Volume per atom and density: results for crystals with the fluorite structure

Below are 12 crystals with the fluorite structure with their volume per atom and density. We computed them with PBE, using the unnamed code. The mean atomic mass is not a calculated result. It follows from the formula.

```json
[
  {"crystal": "TiBe2", "volume per atom (Å³)": 14.11, "mean atomic mass (u)": 22.0, "density (g/cm³)": 2.6},
  {"crystal": "ScAs2", "volume per atom (Å³)": 22.68, "mean atomic mass (u)": 64.9, "density (g/cm³)": 4.8},
  {"crystal": "SiSn2", "volume per atom (Å³)": 26.55, "mean atomic mass (u)": 88.5, "density (g/cm³)": 5.5},
  {"crystal": "ZrO2", "volume per atom (Å³)": 11.16, "mean atomic mass (u)": 41.1, "density (g/cm³)": 6.1},
  {"crystal": "TiIn2", "volume per atom (Å³)": 24.68, "mean atomic mass (u)": 92.5, "density (g/cm³)": 6.2},
  {"crystal": "YbSe2", "volume per atom (Å³)": 26.40, "mean atomic mass (u)": 110.3, "density (g/cm³)": 6.9},
  {"crystal": "MoTe2", "volume per atom (Å³)": 25.46, "mean atomic mass (u)": 117.0, "density (g/cm³)": 7.6},
  {"crystal": "HfBr2", "volume per atom (Å³)": 24.46, "mean atomic mass (u)": 112.8, "density (g/cm³)": 7.7},
  {"crystal": "WSb2", "volume per atom (Å³)": 24.21, "mean atomic mass (u)": 142.5, "density (g/cm³)": 9.8},
  {"crystal": "TlCo2", "volume per atom (Å³)": 17.79, "mean atomic mass (u)": 107.4, "density (g/cm³)": 10.0},
  {"crystal": "GaW2", "volume per atom (Å³)": 17.56, "mean atomic mass (u)": 145.8, "density (g/cm³)": 13.8},
  {"crystal": "TiOs2", "volume per atom (Å³)": 16.98, "mean atomic mass (u)": 142.8, "density (g/cm³)": 14.0}
]
```

The density and the mean atomic mass mostly go together: a higher density usually means a higher mean atomic mass. TlCo2 is an exception. Its density is higher than that of MoTe2 (10.0 g/cm³ against 7.6 g/cm³), but its mean atomic mass is lower (107.4 u against 117.0 u). MoTe2 has heavier atoms but is less dense than TlCo2. The reason is that its atoms take up more room: 25.46 Å³ per atom against 17.79 Å³. Density is mean atomic mass over volume per atom. Across the table, the density ranges from 2.6 g/cm³ for TiBe2 to 14.0 g/cm³ for TiOs2. The density of ZrO2 is 6.1 g/cm³, close to the 6.2 g/cm³ of TiIn2. Yet the mean atomic mass is 41.1 u for ZrO2 and 92.5 u for TiIn2.